Calculations with r2SCAN in VASP were carried out for 15 films that contain ruthenium. The resulting mean nearest-neighbour distance and surface energy are summarized in the table.

| crystal | crystal structure | film | mean nearest-neighbour distance (Å) | surface energy (J/m²) |
|---|---|---|---|---|
| RuRe3(100) | Imm2 | 5.5 Å | 2.53 | 3.456 |
| IrRu(11-20) | R-3m | 5.4 Å | 2.54 | 3.109 |
| NiRuMo(001) | C2/m | 18.0 Å | 2.53 | 3.074 |
| RuB2(100) | Pmmn | 4.3 Å | 1.86 | 2.859 |
| TiRu(110) | CsCl type | 17.2 Å | 2.62 | 2.805 |
| NiRu(11-20) | R-3m | 7.8 Å | 2.47 | 2.749 |
| RhRu2(001) | C2/m | 12.3 Å | 2.61 | 2.636 |
| NbAlRu2(110) | P4/mmm | 6.5 Å | 2.60 | 2.495 |
| YRu2Si2(100) | I4/mmm | 6.2 Å | 2.50 | 2.388 |
| NiRuSi(10-10) | P-62m | 5.8 Å | 2.38 | 2.255 |
| NiPtRu2(110) | Pmmm | 8.7 Å | 2.51 | 2.146 |
| TiRu2Sn(110) | Heusler | 4.4 Å | 2.50 | 2.051 |
| Al4RuMo(100) | Cmmm | 9.0 Å | 2.60 | 1.668 |
| Al4CuRu(11-20) | R-3m | 4.1 Å | 2.43 | 1.492 |
| Al3CuRu(110) | I4mm | 4.4 Å | 2.55 | 1.461 |

The mean nearest-neighbour distance is largest for TiRu(110) (2.62 Å) and smallest for RuB2(100) (1.86 Å). The surface energy and the mean nearest-neighbour distance do not appear to be related in any systematic way here. The mean nearest-neighbour distance of RuB2(100) is 1.86 Å, that of TiRu(110) is 2.62 Å, although their surface energies are close, at 2.859 J/m² and 2.805 J/m².